Computed effective hole mass, effective electron mass and minimum direct gap for single layers

For 12 single layers, the effective hole mass, effective electron mass and minimum direct gap were calculated with PBEsol, using FLEUR MaX-R8.1, and are collected in the table. The geometries used here were obtained from an earlier relaxation with r2SCAN.

| crystal | hole mass (mₑ) | electron mass (mₑ) | minimum direct gap (eV) |
|---|---|---|---|
| Ga2TeSe | 0.19 | 0.2 | 1.24 |
| In2TeSe | 0.22 | 0.2 | 1.12 |
| Al2TeSe | 0.24 | 0.4 | 1.87 |
| ScGeBiSe4 | 0.40 | 0.2 | 1.14 |
| ScGeBiS4 | 0.48 | 0.3 | 1.33 |
| BaBi2Te4 | 0.54 | 0.1 | 1.20 |
| CaI2 | 0.59 | 0.6 | 4.36 |
| MgI2 | 0.61 | 0.4 | 4.00 |
| BN | 0.63 | 0.9 | 4.65 |
| CdI2 | 0.80 | 0.5 | 2.62 |
| CdBr2 | 0.90 | 0.4 | 3.23 |
| AlN | 1.46 | 0.5 | 3.72 |

Of the listed crystals, AlN has the largest effective hole mass, at 1.46 mₑ, and Ga2TeSe the smallest, at 0.19 mₑ. Where the effective hole mass is larger, the minimum direct gap is usually larger too. An exception is seen for BaBi2Te4 and Al2TeSe: BaBi2Te4 has the larger effective hole mass of the two (0.54 mₑ against 0.24 mₑ), yet its minimum direct gap is smaller (1.20 eV against 1.87 eV). The mean effective hole mass is 0.26 mₑ for the 4 crystals that contain selenium and 0.75 mₑ for all others.